We consider 15 crystals that contain selenium. Their volume per atom and band gap on the k-point mesh were computed in VASP at the PBE level and are listed below. A gap below 0.1 eV counts as zero. The column for mean atomic mass is taken from the formula alone, not from the calculations.

| crystal | volume per atom (Å³) | gap on the k-point mesh (eV) | mean atomic mass (u) |
|---|---|---|---|
| DyCrSe3 (Pnma) | 21.45 | 0.11 | 90 |
| NdCrSe3 (Pnma) | 21.99 | 0.15 | 87 |
| Dy3GaCoSe7 (P6_3) | 23.23 | 0.00 | 97 |
| Dy3GaNiSe7 (P6_3) | 23.41 | 0.62 | 97 |
| Dy3GaFeSe7 (P6_3) | 23.52 | 0.00 | 97 |
| Ho3MnCrSe7 (P6_3) | 23.72 | 0.32 | 96 |
| Er2Fe2GeSe8 (Cmc2_1) | 23.76 | 0.33 | 89 |
| RbErFeSe3 (Cmcm) | 28.74 | 0.00 | 91 |
| K4DyNi2Se6 (C2) | 29.06 | 0.21 | 70 |
| CsHoCoSe3 (Cmcm) | 30.23 | 0.18 | 99 |
| K3HoV2Se8 (P2_1) | 30.46 | 0.66 | 73 |
| RbNdCoSe3 (Cmcm) | 30.59 | 0.20 | 88 |
| Ba2PrNiSe5 (Cmc2_1) | 30.79 | 0.00 | 97 |
| CsSmMnSe4 (P2_12_12_1) | 31.18 | 0.00 | 93 |
| CsDyMnSe3 (Cmcm) | 31.60 | 1.10 | 98 |

A similar volume per atom does not imply a similar band gap on the k-point mesh. For Dy3GaCoSe7 the values are 23.23 Å³ and 0.00 eV. For Dy3GaNiSe7 they are 23.41 Å³ and 0.62 eV. Here the band gap on the k-point mesh does not follow the volume per atom in any clear way.